Listed below are 11 crystals of three elements with their Poisson's ratio, Debye temperature and net spin moment per atom, all calculated with PBE using the unnamed code.

\begin{tabular}{lrrrr}
\hline
crystal & structure & Poisson's ratio & elastic Debye temperature (K) & net moment per atom (μB) \\
\hline
Zn2NiO3 & P-3m1 & 0.338 & 478.46 & 0.0 \\
NiSbO3 & R3 & 0.332 & 428.69 & 0.0 \\
Mn2NiO3 & P-3m1 & 0.351 & 464.41 & 0.0 \\
Ti2MnFe & P4/mmm & 0.299 & 504.84 & 0.1 \\
Cs2MoCl6 & Fm-3m & 0.317 & 109.02 & 0.2 \\
Li2MnF6 & P4\_2/mnm & 0.262 & 443.57 & 0.3 \\
HfNiO3 & R-3 & 0.321 & 415.74 & 0.4 \\
TiAl2Pt & Heusler & 0.330 & 347.48 & 0.5 \\
TiMnCo2 & Heusler & 0.298 & 473.69 & 1.2 \\
Fe5Ni4Pt & Pmmm & 0.302 & 431.04 & 1.6 \\
MnFeCo6 & Fm-3m & 0.265 & 448.88 & 1.7 \\
\hline
\end{tabular}

In general, the Poisson's ratio is lower where the net spin moment per atom is larger. Compared with Ti2MnFe, TiAl2Pt goes against the tendency. Its net spin moment per atom is larger (0.5 μB against 0.1 μB), but its Poisson's ratio is higher (0.330 against 0.299). For the 3 crystals that contain iron, the mean net spin moment per atom is 1.1 μB, against 0.3 μB for the rest.